The following table gives outward shift of the neighbours and maximum shift of a host atom for 15 gallium vacancies. Each value is a calculated one. The method is PET-OMat-S, and the program is UPET.

```
crystal     crystal structure                                                                    defect  mean outward shift of neighbours (Å)  max. shift of a host atom (Å)
GaSb                 wurtzite                                              Ga vacancy, cell of 35 atoms                                -0.301                            0.3
GaTe                        –                         Ga vacancy (site 3 of 3), sheet, cell of 35 atoms                                -0.179                            0.7
Ti3Ga                P6_3/mmc                                              Ga vacancy, cell of 23 atoms                                 0.021                            0.0
Al2GaSb3                   Cm                                              Ga vacancy, cell of 35 atoms                                -0.271                            0.3
GaAs              zinc blende                                              Ga vacancy, cell of 31 atoms                                -0.220                            0.2
GaN                  wurtzite    Ga vacancy, +4.5% biaxial strain in the (0001) plane, cell of 35 atoms                                 0.294                            0.3
Ga6Sb3As2P                 Pm                                Ga vacancy (site 5 of 6), cell of 23 atoms                                -0.247                            0.3
Ba2GaSnP               P2_1/m                                              Ga vacancy, cell of 29 atoms                                -1.918                            1.9
Ga3Pt2                  P-3m1                               Ga vacancy (11-fold site), cell of 29 atoms                                -0.067                            0.2
Al3Ga2AsP4                 Cm                                Ga vacancy (site 1 of 2), cell of 29 atoms                                -0.068                            0.1
AlGa                       Pm                      Ga vacancy (next to 9 Al and 3 Ga), cell of 31 atoms                                -0.063                            0.2
AlGa3In2P6               P3m1                                Ga vacancy (site 3 of 3), cell of 35 atoms                                -0.031                            0.1
GaIn2N3                  C2/m  Ga vacancy, +2.25% biaxial strain in the (10-10) plane, cell of 23 atoms                                 0.160                            0.2
GaIn2SbAs2               Imm2                                              Ga vacancy, cell of 29 atoms                                -0.370                            0.4
GaInSe2                     –                                       Ga vacancy, sheet, cell of 47 atoms                                -0.350                            0.9
```

In most cases, a larger outward shift of the neighbours comes with a smaller maximum shift of a host atom. The Ga vacancy in GaN and the Ga vacancy in Al3Ga2AsP4 go against this trend. The Ga vacancy in GaN has the larger outward shift of the neighbours of the two, 0.294 Å against -0.068 Å. Yet its maximum shift of a host atom is larger: 0.3 Å against 0.1 Å. The outward shift of the neighbours is largest for the Ga vacancy in GaN, at 0.294 Å. It is smallest for the Ga vacancy in Ba2GaSnP, at -1.918 Å. We can split the table in two. The 4 crystals that contain phosphorus average -0.566 Å in outward shift of the neighbours. The others average -0.122 Å.